Here are the band gaps I calculated for 7 crystals of space group Fd-3m, using PBE as implemented in GPAW. The geometries come from an earlier relaxation with PBEsol, not from these calculations. The column with the mean atomic mass needs no calculation, as it is fixed by the formula.

```
crystal,mean atomic mass (u),band gap (eV)
Ni3S4,43.5,0.0
Al3S4,29.9,0.0
ScGaN2,35.7,1.4
V2Cd2O7,39.9,1.5
Nb2Cd2O7,47.5,2.1
Ta2Cd2O7,63.5,2.1
Lu2Hf2O7,74.4,2.5
```

The mean band gap is 2.0 eV for the 4 crystals that contain oxygen and 0.5 eV for all the others. The band gap follows the mean atomic mass fairly well, in the sense that crystals whose mean atomic mass is higher mostly have a larger band gap too. Not every pair fits, though. Ni3S4 has a mean atomic mass of 43.5 u and ScGaN2 one of 35.7 u, so Ni3S4 is the one with the higher mean atomic mass, and still its band gap of 0.0 eV is smaller than the 1.4 eV of ScGaN2.